The table lists the outward shift of the neighbours, defect formation energy and maximum gap near the Fermi level of 9 point defects in crystals that contain silicon, as calculated with LDA in Quantum ESPRESSO.

<table>
<tr><th>crystal</th><th>crystal structure</th><th>defect</th><th>mean outward shift of neighbours (Å)</th><th>defect formation energy (eV)</th><th>max. gap near the Fermi level (eV)</th></tr>
<tr><td>ZrSi5N8</td><td>I-4</td><td>Zr-on-Si antisite (site 1 of 2), cell of 28 atoms</td><td>0.26</td><td>−0.33</td><td>2.350</td></tr>
<tr><td>SiC</td><td>P6_3mc</td><td>C vacancy (site 1 of 2), cell of 31 atoms</td><td>0.03</td><td>4.11</td><td>0.876</td></tr>
<tr><td>Si3N4</td><td>P6_3/m</td><td>N vacancy (site 1 of 2), cell of 27 atoms</td><td>−0.09</td><td>3.74</td><td>2.434</td></tr>
<tr><td>SiO2</td><td>P4_12_12</td><td>Si vacancy, cell of 23 atoms</td><td>−0.25</td><td>7.17</td><td>3.561</td></tr>
<tr><td>La2Si3O9</td><td>P6_3/m</td><td>O vacancy (2-fold site), cell of 27 atoms</td><td>−0.23</td><td>5.83</td><td>3.721</td></tr>
<tr><td>Ge2SiN4</td><td>Pm</td><td>Ge vacancy (site 3 of 4), cell of 27 atoms</td><td>−0.04</td><td>9.77</td><td>2.401</td></tr>
<tr><td>Si2GeN4</td><td>R3m</td><td>N vacancy (site 3 of 4), cell of 27 atoms</td><td>0.04</td><td>5.74</td><td>1.465</td></tr>
<tr><td>Si3GeO8</td><td>C2</td><td>Ge-on-Si antisite (site 1 of 2), cell of 24 atoms</td><td>0.12</td><td>3.82</td><td>4.482</td></tr>
<tr><td>ZrHfSi2O8</td><td>I-4m2</td><td>Hf-on-Si antisite (site 2 of 2), cell of 36 atoms</td><td>0.20</td><td>1.53</td><td>4.679</td></tr>
</table>

- The defect formation energy is mostly lower where the outward shift of the neighbours is larger.
- An exception is formed by the N vacancy in Si2GeN4 and the N vacancy in Si3N4: the outward shift of the neighbours of the N vacancy in Si2GeN4 (0.04 Å) is larger than that of the N vacancy in Si3N4 (−0.09 Å), yet its defect formation energy (5.74 eV) is higher than that of the N vacancy in Si3N4 (3.74 eV).
- The defect formation energy ranges from −0.33 eV for the Zr-on-Si antisite in ZrSi5N8 to 9.77 eV for the Ge vacancy in Ge2SiN4.

Only neutral defects are considered, and the energies are stated for exchange of atoms with the pure elements.